### The lattice parameter a and formation energy of crystals of space group P-4m2 that contain sulfur

We calculate the lattice parameter a and formation energy of 6 crystals of space group P-4m2 that contain sulfur with PET-OMat-S+D3(BJ) in UPET, and the following table reports the results. The calculations do not produce the mean atomic mass. We obtain it from the formula.

```
crystal,a (Å),mean atomic mass (u),formation energy (eV/atom)
Hg4TeS3,4.3110,128,-0.1512
CuInS2,3.9136,61,-0.5473
Cd4TeS3,4.2748,84,-0.5796
Zn4TeS3,3.9423,61,-0.7110
Zn2SeS,3.9038,60,-0.7571
CdZnS2,3.9483,60,-0.7634
```

- On the whole, the lattice parameter a grows with the mean atomic mass, although the trend admits exceptions.
- CuInS2 and CdZnS2 depart from the trend. With a mean atomic mass of 61 u, CuInS2 exceeds CdZnS2 (60 u), yet the lattice parameter a of CuInS2, 3.9136 Å, is smaller than that of CdZnS2, 3.9483 Å.
- For the 3 crystals that contain tellurium, the lattice parameter a averages 4.1760 Å. The remaining crystals average 3.9219 Å.
- The series Zn4TeS3 3.9423 Å, Cd4TeS3 4.2748 Å, Hg4TeS3 4.3110 Å changes only one element, moving down its group, and the lattice parameter a grows at each step.